### A table of formation energy, mean nearest-neighbour distance and net spin moment per atom for crystals of three elements

Here we look at 10 crystals of three elements. Their formation energy, mean nearest-neighbour distance and net spin moment per atom were calculated with AM05, using SIESTA, and are given in the table.

| crystal | structure | formation energy (eV/atom) | mean nearest-neighbour distance (Å) | net moment per atom (μB) |
|---|---|---|---|---|
| VPO3 | R3m | −1.73 | 1.748 | 0.000 |
| MnZnS2 | Cm | −0.58 | 2.324 | 0.000 |
| Co3Pb2S2 | R-3m | −0.17 | 2.323 | 0.115 |
| KRuO4 | I4_1/a | −1.14 | 1.920 | 0.161 |
| SrCo2As2 | I4/mmm | −0.61 | 2.497 | 0.189 |
| Rb4MoS4 | P-43m | −0.92 | 2.768 | 0.222 |
| Cs4MoS4 | P-43m | −1.02 | 2.834 | 0.222 |
| InNi9Sn2 | P-6m2 | 0.39 | 2.467 | 0.280 |
| Mn3CuF8 | P2/m | −2.18 | 2.019 | 0.333 |
| Na2NiO2 | I4/mmm | −1.04 | 1.954 | 0.400 |

The net spin moment per atom and the mean nearest-neighbour distance do not seem to be connected in any clear way here.